The table that follows gives calculated values of lattice parameter a and density for 16 crystals with the diamond structure. All calculations were run in VASP 6.6.1 with LDA.

```
crystal,a (Å),density (g/cm³)
Au,5.957,12.36
Te,7.004,4.93
Se,6.172,4.46
W,5.725,13.02
Ir,5.479,15.53
Pt,5.649,14.37
Br,6.728,3.49
Lu,6.969,6.87
Co,4.777,7.18
Al,5.949,1.70
Rb,9.843,1.19
P,5.337,2.71
As,5.976,4.66
In,6.470,5.63
O,4.289,2.69
Pb,6.832,8.63
```

At the upper end of the lattice parameter a values stands Rb with 9.843 Å. The lower end is held by O, with 4.289 Å. The density gives little indication of the lattice parameter a here. Calculated with LDA, volumes are usually slightly below the measured values and densities slightly above them.